### Minimum direct gap, formation energy and lattice parameter a of crystals of space group I4/mcm

The table lists the minimum direct gap, formation energy and lattice parameter a of 13 crystals of space group I4/mcm, calculated with HSE06 in VASP 6.6.1.

| crystal | minimum direct gap (eV) | formation energy (eV/atom) | a (Å) |
|---|---|---|---|
| ZrZnO3 | 2.1 | -2.354 | 5.61 |
| AlGaSe2 | 0.7 | -0.705 | 7.82 |
| CaSnO3 | 4.1 | -2.278 | 5.56 |
| CaTiO3 | 3.8 | -3.306 | 5.36 |
| SrTiO3 | 3.4 | -3.321 | 5.51 |
| SrSnO3 | 3.5 | -2.310 | 5.68 |
| SrHfO3 | 5.7 | -3.549 | 5.73 |
| TlPbBr3 | 2.7 | -1.005 | 8.08 |
| CaZrO3 | 5.4 | -3.409 | 5.66 |
| SnPbO3 | 3.7 | -1.401 | 5.71 |
| GaInTe2 | 0.2 | -0.372 | 8.50 |
| SrZrO3 | 5.3 | -3.460 | 5.77 |
| ZnSnO3 | 2.2 | -1.274 | 5.53 |

Crystals with a higher formation energy tend to have a smaller minimum direct gap. The tendency does not hold for CaSnO3 and SrTiO3. The formation energy of CaSnO3, -2.278 eV/atom, is higher than that of SrTiO3, -3.321 eV/atom, but its minimum direct gap, 4.1 eV, is larger than the 3.4 eV of SrTiO3. In the series SrTiO3 -3.321 eV/atom, SrZrO3 -3.460 eV/atom, SrHfO3 -3.549 eV/atom, one element is replaced at each step by the next element down its group, and the formation energy decreases every time. The formation energy is highest for GaInTe2 (-0.372 eV/atom) and lowest for SrHfO3 (-3.549 eV/atom).